The table below lists 13 crystals of space group I4/mmm with their electron mean free path at 300 K, Drude plasma energy, c-axis phonon-limited resistivity at 300 K and electron–phonon coupling constant. All of these values come from PBEsol calculations run in the unnamed code.

```
crystal	electron mean free path at 300 K (nm)	Drude plasma energy (eV)	c-axis phonon-limited resistivity at 300 K (μΩ cm)	electron–phonon coupling λ
Ag3Pt	46.80	6.6	2	0.098
Cu3Au	33.01	8.0	2	0.143
MoGe2	12.90	2.5	20	0.187
CaNi2P2	10.98	4.7	8	0.251
NbMo2	17.87	7.5	5	0.284
InAg3	19.25	8.6	5	0.297
Ta2Mo3	16.73	7.2	6	0.303
CaNi2Si2	8.19	5.5	12	0.316
YIr2Si2	10.28	4.4	11	0.318
Pt3Mo	6.76	5.3	22	0.324
LaNi2P2	7.86	4.0	17	0.335
Hf3C2N	11.79	5.7	12	0.365
LaRh2Ge2	7.47	4.0	15	0.377
```

- Of all the crystals here, InAg3 has the highest Drude plasma energy, at 8.6 eV, and MoGe2 has the lowest, at 2.5 eV.
- Roughly speaking, the crystals with the higher c-axis phonon-limited resistivity at 300 K are the ones with the lower Drude plasma energy, though there are exceptions.
- Not every pair fits. For Pt3Mo the c-axis phonon-limited resistivity at 300 K is 22 μΩ cm and for LaRh2Ge2 it is 15 μΩ cm, so Pt3Mo is ahead there. Its Drude plasma energy, however, is higher: 5.3 eV for Pt3Mo, 4.0 eV for LaRh2Ge2.